## Table of mean nearest-neighbour distance and density for crystals that contain calcium

The mean nearest-neighbour distance and density of 7 crystals that contain calcium are tabulated below. I obtained them from calculations with PET-OMat-S+D3(BJ), carried out in UPET. Mean atomic masses are taken from the formulas, not from the calculations.

```json
[
  {"crystal": "CaZrS3 (Pnma)", "mean atomic mass (u)": 45.5, "mean nearest-neighbour distance (Å)": 2.58, "density (g/cm³)": 3.608},
  {"crystal": "Ca3MnO4 (C2/m)", "mean atomic mass (u)": 29.9, "mean nearest-neighbour distance (Å)": 2.33, "density (g/cm³)": 3.798},
  {"crystal": "CaCdAsCl (P-6m2)", "mean atomic mass (u)": 65.7, "mean nearest-neighbour distance (Å)": 2.69, "density (g/cm³)": 3.868},
  {"crystal": "CaF2 (fluorite)", "mean atomic mass (u)": 26.0, "mean nearest-neighbour distance (Å)": 2.37, "density (g/cm³)": 3.158},
  {"crystal": "BaCaTi2O6 (Fm-3m)", "mean atomic mass (u)": 36.9, "mean nearest-neighbour distance (Å)": 2.13, "density (g/cm³)": 5.014},
  {"crystal": "SrCaO2 (R-3m)", "mean atomic mass (u)": 39.9, "mean nearest-neighbour distance (Å)": 2.47, "density (g/cm³)": 4.298},
  {"crystal": "CaClF (P4/nmm)", "mean atomic mass (u)": 31.5, "mean nearest-neighbour distance (Å)": 2.56, "density (g/cm³)": 3.078}
]
```

CaCdAsCl has the largest mean nearest-neighbour distance in the table, at 2.69 Å, and BaCaTi2O6 the smallest mean nearest-neighbour distance, at 2.13 Å. In general, a larger mean nearest-neighbour distance goes with a higher mean atomic mass in this set, with some exceptions. An example against the trend: CaF2 has a larger mean nearest-neighbour distance than BaCaTi2O6, 2.37 Å compared with 2.13 Å, and still a lower mean atomic mass, 26.0 u compared with 36.9 u.